## Table of minimum optical phonon frequency, density and maximum zone-centre phonon frequency without LO shift for crystals that contain tungsten

Each of the 15 crystals that contain tungsten in the table was calculated with MACE-MPA-0 in MACE 0.3.16, and the columns give the minimum optical phonon frequency, density and maximum zone-centre phonon frequency without LO shift that came out.

| crystal | min. optical phonon at Γ (cm⁻¹) | density (g/cm³) | max. phonon at Γ, no LO shift (cm⁻¹) |
|---|---|---|---|
| TaWGe2 (P4/mmm) | -135 | 12.37 | 225 |
| WSiO5 (I4mm) | -192 | 4.53 | 1000 |
| TaW2 (P-3m1) | 143 | 18.19 | 194 |
| V3WC4 (Pm-3m) | 149 | 8.49 | 537 |
| W3TeO12 (Pmmm) | -61 | 6.32 | 954 |
| WMoO6 (Imma) | -196 | 5.36 | 986 |
| HfW3Si5 (Cm) | 85 | 10.85 | 466 |
| WMo7 (P2/m) | 103 | 11.31 | 236 |
| ZrW4N5 (I4/m) | -55 | 13.55 | 575 |
| NbGa4Fe2WGe4 (I-42m) | -40 | 8.35 | 245 |
| Ta2RuW (P4/mmm) | 110 | 16.23 | 195 |
| Ta3WC4 (Pm-3m) | 42 | 14.65 | 506 |
| Ti3CrW2N6 (P-6) | 74 | 8.79 | 541 |
| Al4Cu2W3 (C222) | -99 | 10.01 | 353 |
| HfCoW (Fmmm) | 44 | 14.81 | 207 |

If you compare two crystals from the table, the one with the higher maximum zone-centre phonon frequency without LO shift usually has the lower density. Compare ZrW4N5 with NbGa4Fe2WGe4. Although ZrW4N5 has a higher maximum zone-centre phonon frequency without LO shift (575 cm⁻¹ versus 245 cm⁻¹), its density is higher (13.55 g/cm³ versus 8.35 g/cm³). We see the same kind of deviation for Ta3WC4 relative to WMo7. Its maximum zone-centre phonon frequency without LO shift is higher (506 cm⁻¹, compared with 236 cm⁻¹ for WMo7), and still its density is higher, at 14.65 g/cm³ as opposed to 11.31 g/cm³. The mean density is 5.40 g/cm³ among the 3 crystals that contain oxygen and 12.30 g/cm³ among the rest.

A word on the phonon table for those new to it: negative frequencies are how imaginary ones are written, and any structure that has them is not stable in this form.